Below are the maximum shift of a host atom, maximum atomic spin moment and outward shift of the neighbours of 10 point defects in crystals that contain manganese. They were calculated with GPAW 26.7.0, using PBE.

| crystal | crystal structure | defect | max. shift of a host atom (Å) | max. spin moment of an atom (μB) | mean outward shift of neighbours (Å) |
|---|---|---|---|---|---|
| MnSe | R-3m | Mn-on-Se antisite, cell of 28 atoms | 1.207 | 4.0 | -0.410 |
| MnCO3 | R-3c | C vacancy, cell of 39 atoms | 0.496 | 4.4 | 0.446 |
| MnGa4 | Im-3m | Ga vacancy, cell of 29 atoms | 0.211 | 1.0 | 0.091 |
| LiMn2InTe4 | I-42m | Mn vacancy, cell of 31 atoms | 0.126 | 4.0 | -0.064 |
| Mn2Al2GaGe | P4mm | Ga vacancy, cell of 23 atoms | 0.117 | 2.2 | -0.039 |
| Ta4MnS8 | P6_3/mmc | Mn-on-Ta antisite (site 2 of 2), cell of 26 atoms | 0.109 | 3.8 | -0.109 |
| MnPS3 | – | P-on-Mn antisite, sheet, cell of 30 atoms | 0.080 | 4.1 | -0.079 |
| MnCoF4 | Cmm2 | Mn-on-Co antisite, cell of 24 atoms | 0.051 | 4.4 | 0.048 |
| HfMnBe24 | C2/m | Be vacancy (site 1 of 10), cell of 25 atoms | 0.050 | 2.6 | -0.017 |
| LaMn2Ge2 | I4/mmm | La vacancy, cell of 24 atoms | 0.048 | 2.3 | -0.009 |

Comparing maximum atomic spin moment with maximum shift of a host atom for these crystals gave no clear tendency in either direction.